# Table of lattice parameter c, lattice parameter b and mean nearest-neighbour distance for crystals of space group Fmm2 that contain boron

For 6 crystals of space group Fmm2 that contain boron we calculated the lattice parameter c, lattice parameter b and mean nearest-neighbour distance with SevenNet-l3i5, using SevenNet, and the results are collected in the following table.

| crystal | c (Å) | b (Å) | mean nearest-neighbour distance (Å) |
|---|---|---|---|
| FePd3B2 | 7.6125 | 7.54 | 2.265 |
| TiVMn2B2 | 7.1075 | 7.58 | 2.225 |
| FeNi3B2 | 7.0845 | 7.09 | 2.121 |
| FeCoNi2B2 | 7.0545 | 7.18 | 2.127 |
| CoNi3B2 | 7.0195 | 7.03 | 2.123 |
| FeCo3B2 | 7.0180 | 7.05 | 2.128 |

Crystals with a larger lattice parameter c mostly have a larger lattice parameter b as well. Not every pair fits. FePd3B2 has a lattice parameter c of 7.6125 Å and TiVMn2B2 one of 7.1075 Å, so the lattice parameter c of FePd3B2 is larger, but the lattice parameter b of FePd3B2 is smaller: 7.54 Å, compared with 7.58 Å for TiVMn2B2. Of the crystals in the table, TiVMn2B2 has the largest lattice parameter b, at 7.58 Å, and CoNi3B2 has the smallest lattice parameter b, at 7.03 Å.